Calculations with MGGAC in VASP gave the minimum direct gaps of 9 crystals with the zinc-blende structure, which are collected in the table below. The structures used here had previously been relaxed with r2SCAN. The mean atomic mass given in the table was not a result of the calculations but followed from the chemical formula.

| crystal | mean atomic mass (u) | minimum direct gap (eV) |
|---|---|---|
| BN | 12.41 | 10.4 |
| SiC | 20.05 | 5.4 |
| BeTe | 68.31 | 4.6 |
| AlP | 28.98 | 4.5 |
| GaN | 41.87 | 2.5 |
| GaAs | 72.32 | 2.0 |
| InP | 72.90 | 1.8 |
| InSb | 118.29 | 1.1 |
| InAs | 94.87 | 1.0 |

The largest minimum direct gap in the table was that of BN (10.4 eV), and the smallest was that of InAs (1.0 eV). The mean atomic mass and the minimum direct gap generally moved in opposite directions: a higher mean atomic mass mostly went with a smaller minimum direct gap. This tendency did not hold for BeTe and AlP. Although BeTe had the higher mean atomic mass (68.31 u against 28.98 u), its minimum direct gap of 4.6 eV was larger than the 4.5 eV of AlP. The 3 crystals that contain indium had a mean minimum direct gap of 1.3 eV, compared with 4.9 eV for the others.